# Degree of spin polarisation near the Fermi level and maximum atomic spin moment for a set of crystals of three elements

Calculations with RPBE in VASP gave the degree of spin polarisation near the Fermi level and maximum atomic spin moment of 10 crystals of three elements, which are listed here. Prior to these calculations, the structures were relaxed with PBE.

| crystal | degree of spin polarisation (%) | max. spin moment of an atom (μB) |
|---|---|---|
| Ag2Ir3Ru5 (Cmmm) | 1 | 0.645 |
| Ag2Pt3Ru5 (Cmmm) | 1 | 0.420 |
| TaCo6Mo (P4/mmm) | 3 | 0.373 |
| MnGaGe (P4/nmm) | 10 | 2.228 |
| SrCo2As2 (I4/mmm) | 27 | 0.517 |
| AlCo6Mo (P4/mmm) | 46 | 1.236 |
| Mn6SiGe (P4/mmm) | 47 | 1.886 |
| FePdAs (P-62m) | 52 | 2.741 |
| InCoCu (P3m1) | 56 | 1.250 |
| Co4PdPt (R-3m) | 66 | 1.929 |

The maximum atomic spin moment is mostly larger where the degree of spin polarisation near the Fermi level is higher, though not in every case. The tendency does not hold for InCoCu and MnGaGe. The degree of spin polarisation near the Fermi level of InCoCu is higher, 56 % against 10 %, but its maximum atomic spin moment, 1.250 μB, is smaller than that of MnGaGe, 2.228 μB. Likewise, Co4PdPt has a higher degree of spin polarisation near the Fermi level than FePdAs (66 % and 52 %, respectively), while the maximum atomic spin moment of Co4PdPt (1.929 μB) is smaller than that of FePdAs (2.741 μB). Of the crystals listed, FePdAs has the largest maximum atomic spin moment (2.741 μB) and TaCo6Mo the smallest maximum atomic spin moment (0.373 μB).